The table lists the density, elastic constant C11 and longitudinal speed of sound of 10 crystals of two elements, calculated with MACE-MPA-0 in MACE.

| crystal | structure | density (g/cm³) | C11 (GPa) | longitudinal speed of sound (km/s) |
|---|---|---|---|---|
| YIn3 | Cu3Au type | 7.16 | 89 | 3.682 |
| MnPd3 | Cu3Au type | 10.09 | 184 | 4.628 |
| Nb2P3 | P-6m2 | 5.65 | 223 | 6.838 |
| Li3Hg | Cu3Au type | 5.20 | 35 | 2.947 |
| Al2Pd | P-62m | 5.76 | 225 | 5.587 |
| AlSb | NiAs type | 5.22 | 73 | 3.742 |
| Cu2Mo | P6/mmm | 9.49 | 322 | 5.754 |
| CoW7 | Im-3m | 17.96 | 435 | 5.068 |
| Si3Ge | P3m1 | 3.07 | 150 | 6.934 |
| Ru3Mo | Cu3Au type | 11.45 | 457 | 6.700 |

Of all entries, Ru3Mo reaches the highest elastic constant C11 (457 GPa), while Li3Hg shows the lowest (35 GPa). Crystals with a higher elastic constant C11 mostly have a higher density as well. Counter to this tendency, the density of Nb2P3 (5.65 g/cm³) is lower than that of YIn3 (7.16 g/cm³), even though the elastic constant C11 of Nb2P3 is higher (223 GPa vs 89 GPa).